**Crystals that contain sulfur: calculated minimum direct gap and elastic constant C12**

The table lists the minimum direct gap and elastic constant C12 of 7 crystals that contain sulfur, calculated at the LDA level with CP2K.

| crystal | structure | minimum direct gap (eV) | C12 (GPa) |
|---|---|---|---|
| ScBiTe2S | R3m | 0.50 | 27.6 |
| Ga2SeS | P-3m1 | 1.13 | 29.7 |
| GaInS2 | P6_3mc | 0.89 | 30.4 |
| GaS | P6_3/mmc | 1.57 | 33.0 |
| Zn2TeS | R3m | 0.22 | 43.5 |
| ZnHgS2 | P6_3mc | 0.32 | 56.7 |
| MoS2 | P6_3/mmc | 1.78 | 64.0 |

Within this table, no clear relation between the minimum direct gap and the elastic constant C12 is apparent. For the 3 entries that contain gallium, the mean elastic constant C12 amounts to 31.0 GPa, as against 48.0 GPa for the rest.